This table contains 8 films that contain phosphorus. Their band gap and ionisation energy were computed with HSE03 in VASP. The crystal structures had previously been relaxed with PBE.

| crystal | crystal structure | film | band gap (eV) | ionisation energy (eV) |
|---|---|---|---|---|
| B2SbP(11-20) | P3m1 | 3.5 Å | 1.31 | 5.525 |
| Al5As2P3(11-20) | R3m | 4.0 Å | 2.66 | 6.248 |
| InP(10-10) | wurtzite | 3.6 Å | 2.26 | 5.617 |
| ZnGeP2(110) | I-42d | 3.9 Å | 1.84 | 6.079 |
| Na3P(0001) | P6_3/mmc | 17.7 Å | 0.86 | 2.918 |
| ZnSnAsP(010) | Cc | 8.2 Å | 1.07 | 5.343 |
| In3AsP2(100) | I-4m2 | 8.5 Å | 1.53 | 5.381 |
| In2PN(11-20) | P3m1 | 3.9 Å | 2.21 | 5.800 |

As a rule, crystals whose ionisation energy is higher also have a larger band gap. An exception is formed by ZnGeP2(110) and InP(10-10): ZnGeP2(110) has the higher ionisation energy (6.079 eV against 5.617 eV), yet its band gap is smaller (1.84 eV against 2.26 eV).